# Table: surface energy and work function for films that contain nickel

We ran PBE calculations in GPAW 26.7.0 on 9 films that contain nickel and collected their surface energy and work function in the table below.

| crystal | crystal structure | film | surface energy (J/m²) | work function (eV) |
|---|---|---|---|---|
| NbNiSi(101) | P4_2/mmc | 9.9 Å | 1.585 | 3.42 |
| Ga4Ni3(001) | C2/m | 13.9 Å | 1.085 | 4.35 |
| KNi2S2(101) | I4/mmm | 3.7 Å | 0.241 | 4.35 |
| AlNi2Sb(110) | Pmm2 | 7.2 Å | 0.618 | 4.41 |
| Ti2NiIrGe2(100) | Pmn2_1 | 3.9 Å | 1.734 | 4.45 |
| NiCu5(100) | C2/m | 11.4 Å | 1.575 | 4.49 |
| ZnNi2Cu(110) | Heusler | 4.0 Å | 1.555 | 4.71 |
| Ni3Sn(100) | Pmmn | 6.4 Å | 1.404 | 4.74 |
| Co3NiPd2O6(100) | C2/m | 7.1 Å | 0.968 | 4.93 |

Plotting the surface energy against the work function for this set gives no clear pattern. AlNi2Sb(110) and Ti2NiIrGe2(100) have nearly the same work function, 4.41 eV and 4.45 eV, but clearly different values of the surface energy, 0.618 J/m² and 1.734 J/m².